### Crystals of three elements: minimum direct gap, volume per atom and formation energy

Below are minimum direct gap, volume per atom and formation energy of 14 crystals of three elements. We calculated them with VASP 6.6.1 at the PW91 level.

```json
[
  {"crystal": "LaLuO3", "structure": "I4/mcm", "minimum direct gap (eV)": 3.0, "volume per atom (Å³)": 14.636, "formation energy (eV/atom)": -3.56},
  {"crystal": "HfTiO4", "structure": "P4/nbm", "minimum direct gap (eV)": 2.9, "volume per atom (Å³)": 10.560, "formation energy (eV/atom)": -3.35},
  {"crystal": "LiNbF6", "structure": "R-3", "minimum direct gap (eV)": 5.3, "volume per atom (Å³)": 15.582, "formation energy (eV/atom)": -3.21},
  {"crystal": "ScInO3", "structure": "P6_3/mmc", "minimum direct gap (eV)": 2.2, "volume per atom (Å³)": 13.197, "formation energy (eV/atom)": -2.58},
  {"crystal": "KLiO", "structure": "half-Heusler", "minimum direct gap (eV)": 2.6, "volume per atom (Å³)": 16.700, "formation energy (eV/atom)": -1.11},
  {"crystal": "HfPtGe", "structure": "half-Heusler", "minimum direct gap (eV)": 1.1, "volume per atom (Å³)": 19.705, "formation energy (eV/atom)": -0.98},
  {"crystal": "RbAuBr3", "structure": "C2/m", "minimum direct gap (eV)": 0.8, "volume per atom (Å³)": 36.222, "formation energy (eV/atom)": -0.97},
  {"crystal": "MgCdSe2", "structure": "R-3m", "minimum direct gap (eV)": 0.8, "volume per atom (Å³)": 22.351, "formation energy (eV/atom)": -0.87},
  {"crystal": "NaAuBr3", "structure": "C2/m", "minimum direct gap (eV)": 0.4, "volume per atom (Å³)": 31.990, "formation energy (eV/atom)": -0.82},
  {"crystal": "TiNiGe", "structure": "half-Heusler", "minimum direct gap (eV)": 1.3, "volume per atom (Å³)": 15.195, "formation energy (eV/atom)": -0.70},
  {"crystal": "Al2AsP", "structure": "R3m", "minimum direct gap (eV)": 2.1, "volume per atom (Å³)": 22.133, "formation energy (eV/atom)": -0.59},
  {"crystal": "MgGeN2", "structure": "R-3m", "minimum direct gap (eV)": 2.7, "volume per atom (Å³)": 9.717, "formation energy (eV/atom)": -0.37},
  {"crystal": "Al2SbP", "structure": "R3m", "minimum direct gap (eV)": 0.3, "volume per atom (Å³)": 25.258, "formation energy (eV/atom)": -0.35},
  {"crystal": "Al3In2Sb5", "structure": "R3m", "minimum direct gap (eV)": 0.3, "volume per atom (Å³)": 32.570, "formation energy (eV/atom)": -0.16}
]
```

In this table, the volume per atom tends to drop as the minimum direct gap rises. LiNbF6 breaks the pattern when set beside ScInO3. Its minimum direct gap is larger (5.3 eV against 2.2 eV). Its volume per atom, however, is larger (15.582 Å³ against 13.197 Å³). The 4 crystals that contain oxygen have a mean volume per atom of 13.773 Å³. The others average 23.072 Å³.